We calculated the maximum atomic spin moment and gap between filled and empty levels of 11 point defects in crystals that contain nitrogen using vdW-DF-cx as implemented in SIESTA. The table below collects the values. All crystal structures had been relaxed beforehand using PBEsol.

```
crystal    crystal structure                                                            defect  max. spin moment of an atom (μB)  gap between filled and empty levels (eV)
KLiSnN2                P-4m2                                        Ga-doped, cell of 30 atoms                              0.15                                      0.00
Ge3Sn3N8                  R3                                         C-doped, cell of 28 atoms                              0.54                                      0.39
AlN                 wurtzite                 12.5% C, −0.5% biaxial strain in the (0001) plane                              0.56                                      0.00
Si3N4                 P6_3/m                                         C-doped, cell of 28 atoms                              0.52                                      0.14
NaLi3H8N4                I-4                        Li vacancy (6-fold site), cell of 31 atoms                              0.40                                      0.25
Al3NO3                  R-3m                                       N vacancy, cell of 55 atoms                              0.36                                      0.22
Si3Ge3N8                  R3                                      Si vacancy, cell of 27 atoms                              0.61                                      0.00
SiGeSnN4                  Pm                                                           12.5% C                              0.57                                      0.43
Ge2SnN4                 Imma                                                           6.25% C                              0.34                                      0.00
ScAl2GaN4                 Pm  C-doped, +3% biaxial strain in the (010) plane, cell of 32 atoms                              0.49                                      0.54
GaN                 wurtzite                                      Ga vacancy, cell of 35 atoms                              0.56                                      0.03
```

Knowing the gap between filled and empty levels of a crystal here said little about its maximum atomic spin moment.